This entry records minimum direct gap, electron affinity and ionisation energy of 10 films that contain tin. The values were calculated with PBE, using VASP 6.6.1. These calculations used structures relaxed previously with PBEsol.

```
crystal          crystal structure             film  minimum direct gap (eV)  electron affinity (eV)  ionisation energy (eV)
GeSn2C(11-20)                  R3m            5.8 Å                      0.4                   4.134                    4.31
SnTe(001)                rock salt           12.6 Å                      0.4                   3.557                    3.94
Ge2SnTe3(010)                   Cm            6.4 Å                      0.5                   4.090                    4.57
SnPb2TeSe2(010)               Imm2            6.2 Å                      0.9                   3.190                    4.11
SnO2(0001)                  P3_221           10.4 Å                      1.8                   5.494                    7.32
Sn5Se4S(11-20)                R-3m            4.2 Å                      1.2                   3.567                    4.76
Si3Sn(11-20)                   R3m  6.0 Å, H-capped                      1.5                   3.356                    4.81
HfSnO4(010)                   Cmmm           13.7 Å                      1.9                   5.474                    7.29
SrMoSnO6(11-20)               P312           10.7 Å                      1.6                   5.295                    6.89
SrSnS3(010)                   Pnma            3.9 Å                      2.6                   3.881                    6.51
```

A tendency showed between minimum direct gap and ionisation energy: the two mostly rose together. Against this tendency, SrSnS3(010) had a larger minimum direct gap than SnO2(0001) (2.6 eV and 1.8 eV) but a lower ionisation energy (6.51 eV and 7.32 eV).